### Calculated density and mean nearest-neighbour distance for crystals that contain zirconium

Table lists 9 crystals that contain zirconium with density and mean nearest-neighbour distance, calculated with PBEsol in VASP. The mean atomic mass column comes from the formula, not from the calculations.

| crystal | density (g/cm³) | mean nearest-neighbour distance (Å) | mean atomic mass (u) |
|---|---|---|---|
| Zr6AlCoSb (P-62m) | 6.9 | 2.7557 | 83.9 |
| Zr4Si7Ge (C2) | 5.4 | 2.6442 | 52.8 |
| ZrHfMn4 (P6_3mc) | 9.9 | 2.5421 | 81.6 |
| Zr2HfSiS8 (Pmm2) | 4.8 | 2.5297 | 53.8 |
| ZrPtPb3S7 (I4mm) | 6.7 | 2.4985 | 94.4 |
| ZrHfPb2O6 (Imm2) | 9.1 | 2.0958 | 78.0 |
| LuZr2B6 (R-3m) | 7.6 | 2.0667 | 46.9 |
| Zr2HfVO8 (I-42m) | 6.9 | 1.9590 | 45.0 |
| ZrMoO6 (Pmm2) | 3.8 | 1.8896 | 35.4 |

Crystals with a larger mean nearest-neighbour distance mostly have a higher mean atomic mass as well. Exception: Zr4Si7Ge has the larger mean nearest-neighbour distance (2.6442 Å vs 2.4985 Å for ZrPtPb3S7), but its mean atomic mass is lower (52.8 u vs 94.4 u).

Similar mean nearest-neighbour distance, different mean atomic mass: Zr2HfSiS8 (2.5297 Å, 53.8 u) and ZrPtPb3S7 (2.4985 Å, 94.4 u). Of all entries, Zr6AlCoSb has the largest mean nearest-neighbour distance and ZrMoO6 the smallest (2.7557 Å and 1.8896 Å).